Calculated density of states near the Fermi level and volume per atom of crystals that contain tantalum

The following table contains calculated values of the density of states near the Fermi level and volume per atom for 12 crystals that contain tantalum. The calculations were carried out in GPAW 26.7.0 with PW91. Unlike the other columns, the mean atomic mass was not calculated but derived from the formula.

```
crystal            DOS within 0.2 eV of the Fermi level (states/eV per atom)  mean atomic mass (u)  volume per atom (Å³)
TaVC2 (P4/mmm)                                                         0.515                 63.98                 10.30
TaWC2 (P4/mmm)                                                         0.411                 97.20                 10.84
TaNbC2 (P4/mmm)                                                        0.340                 74.47                 11.22
HfTaCN (P3m1)                                                          0.202                 96.36                 11.53
HfTaC2 (P4/mmm)                                                        0.274                 95.87                 11.85
TaSiC2 (P3m1)                                                          0.286                 58.26                 12.44
TaNi2Si (P4mm)                                                         0.746                 81.61                 12.92
TiTa2Si6 (C222)                                                        0.246                 64.25                 14.59
Zr3TaAl2C2 (P3m1)                                                      0.364                 66.58                 16.52
TiTaGe2 (Pmm2)                                                         0.479                 93.52                 16.66
TaNbGe2 (Pmm2)                                                         0.398                104.78                 17.16
TaGe (P6_3/mmc)                                                        0.842                126.79                 22.24
```

The density of states near the Fermi level ranges from 0.202 states/eV per atom for HfTaCN to 0.842 states/eV per atom for TaGe. In this set of crystals, the density of states near the Fermi level shows no clear dependence on the mean atomic mass.